# Calculated density of states near the Fermi level, formation energy and mean nearest-neighbour distance for crystals of three elements

This table collects 14 crystals of three elements. Their density of states near the Fermi level, formation energy and mean nearest-neighbour distance were calculated with the unnamed code at the r2SCAN level. The mean atomic mass is not a calculated result. It follows directly from the formula.

```
crystal	structure	mean atomic mass (u)	DOS within 0.2 eV of the Fermi level (states/eV per atom)	formation energy (eV/atom)	mean nearest-neighbour distance (Å)
In3AgAu	C2	129.86	0.4	-0.0986	2.830
NiIrSn4	P4/mmm	120.96	0.3	-0.2183	2.709
LiAgGe	P6_3/mmc	62.48	0.3	-0.1204	2.692
Ti2CuMo	P4/mmm	63.81	0.9	-0.1365	2.688
TaAl2W5	P-4m2	144.26	0.3	-0.1290	2.571
Ni3Cu3Sn2	P-6m2	75.52	0.5	-0.0475	2.569
KNi2Se2	I4/mmm	62.89	1.1	-0.5950	2.562
Au2PCl	R3m	115.09	0.3	-0.0305	2.342
Nb2CN	Pmmn	52.96	0.4	-0.9329	2.187
Ta3VC4	Cmmm	80.23	0.4	-0.6783	2.187
BaNb3O6	R3m	51.20	0.3	-2.3855	2.128
V6BC3	Amm2	35.25	0.5	-0.5697	2.087
HfNbO4	Cmmm	55.90	0.4	-3.1849	2.055
Cu2SnO3	Imm2	48.97	0.2	-0.8471	1.973
```

Looking at mean nearest-neighbour distance and formation energy side by side, most crystals with a larger mean nearest-neighbour distance also show a higher formation energy. The trend does not hold for NiIrSn4 and Au2PCl. NiIrSn4 has a larger mean nearest-neighbour distance than Au2PCl (2.709 Å and 2.342 Å). Its formation energy of -0.2183 eV/atom is still lower than the -0.0305 eV/atom of Au2PCl. Although V6BC3 and HfNbO4 match closely in mean nearest-neighbour distance, at 2.087 Å and 2.055 Å, they differ clearly in formation energy, at -0.5697 eV/atom and -3.1849 eV/atom. The mean formation energy is -2.1678 eV/atom for the 3 crystals that contain niobium and -0.3155 eV/atom for all the others.